## Data set: density of states near the Fermi level, degree of spin polarisation near the Fermi level and maximum atomic spin moment of crystals of four elements

We calculate the density of states near the Fermi level, degree of spin polarisation near the Fermi level and maximum atomic spin moment of 20 crystals of four elements with PBE, running the unnamed code, and collect the results in this table.

| crystal | structure | DOS within 0.2 eV of the Fermi level (states/eV per atom) | degree of spin polarisation (%) | max. spin moment of an atom (μB) |
|---|---|---|---|---|
| HfTiFe2H2 | Amm2 | 0.76 | 12.5 | 0.25 |
| TiMnBiAs | P3m1 | 0.74 | 7.3 | 3.25 |
| Sr2NbFeO6 | P4/mmm | 0.27 | 41.7 | 3.11 |
| FeNi3PtRu3 | P-4m2 | 1.17 | 6.3 | 2.42 |
| CrAlCuSb | P2_1 | 0.55 | 12.9 | 1.83 |
| Fe3CoNiPd | Amm2 | 0.87 | 65.8 | 2.85 |
| Fe3CoNiPt | Amm2 | 0.90 | 59.0 | 2.81 |
| TaCo3Ir3Mo | Pm | 0.71 | 13.2 | 0.60 |
| Ba2VSbO6 | P4/mmm | 0.27 | 80.4 | 1.11 |
| FeCoNiPd | P4mm | 0.94 | 69.1 | 2.78 |
| FeNi3Pd3Pt | P-4m2 | 1.07 | 57.9 | 3.09 |
| NbCo3Rh3W | P-4m2 | 0.82 | 9.7 | 0.33 |
| Mn2Co4HgGe | R-3m | 0.76 | 36.4 | 2.85 |
| Mg2ZnCuO4 | Amm2 | 0.47 | 93.2 | 0.60 |
| Hf2Ti2VSi3 | Pm | 0.68 | 2.5 | 0.46 |
| Ta4Fe2IrOs | R-3m | 0.83 | 28.3 | 1.80 |
| KHf2TiO6 | Fm-3m | 0.35 | 94.6 | 1.26 |
| CoCuAuPt | Pmm2 | 0.91 | 69.8 | 1.97 |
| TaCo3Rh3W | P-4m2 | 0.79 | 10.1 | 0.27 |
| Co3Rh3WMo | P-4m2 | 0.82 | 0.8 | 0.66 |

The maximum atomic spin moment hardly separates Sr2NbFeO6 (3.11 μB) from FeNi3Pd3Pt (3.09 μB), yet their densities of states near the Fermi level differ clearly, at 0.27 states/eV per atom and 1.07 states/eV per atom. The maximum atomic spin moment and the density of states near the Fermi level show no clear relation in this table. The 4 crystals that contain oxygen have a mean density of states near the Fermi level of 0.34 states/eV per atom. The others average 0.83 states/eV per atom. These results describe crystals that may or may not be made in practice, and some of them exist only on paper.